# Results for crystals that contain oxygen: maximum atomic spin moment, formation energy and band gap on the k-point mesh

We calculate the maximum atomic spin moment, formation energy and band gap on the k-point mesh of 10 crystals that contain oxygen with PBE+U, using VASP, and collect the results in the table below. A gap below 0.1 eV counts as zero.

| crystal | structure | max. spin moment of an atom (μB) | formation energy (eV/atom) | gap on the k-point mesh (eV) |
|---|---|---|---|---|
| Ti4Ni3PbO12 | Im-3 | 1.8 | -2.55 | 1.9 |
| BaSr2Cr6O12 | P-6 | 3.0 | -2.54 | 1.9 |
| LiVAlO4 | Imma | 1.0 | -2.82 | 1.9 |
| MgFeGeO4 | Pnma | 3.8 | -2.28 | 2.0 |
| Cr2Al2CdO7 | C2/c | 2.9 | -2.51 | 1.9 |
| Sr6Gd2W3O18 | R-3m | 6.8 | -3.04 | 3.1 |
| Na6MnO5 | I4mm | 3.2 | -1.63 | 0.9 |
| MnFe2Cu3O6 | P-1 | 4.5 | -1.25 | 0.3 |
| V2CrTl3O6 | C2/m | 3.0 | -1.77 | 0.0 |
| NiAg4O3 | C2/c | 1.8 | -0.39 | 0.0 |

Crystals with a larger band gap on the k-point mesh mostly have a lower formation energy. A case that does not fit is the comparison of MgFeGeO4 (band gap on the k-point mesh 2.0 eV, formation energy -2.28 eV/atom) with Ti4Ni3PbO12 (band gap on the k-point mesh 1.9 eV, formation energy -2.55 eV/atom), where the larger band gap on the k-point mesh is accompanied by a higher formation energy.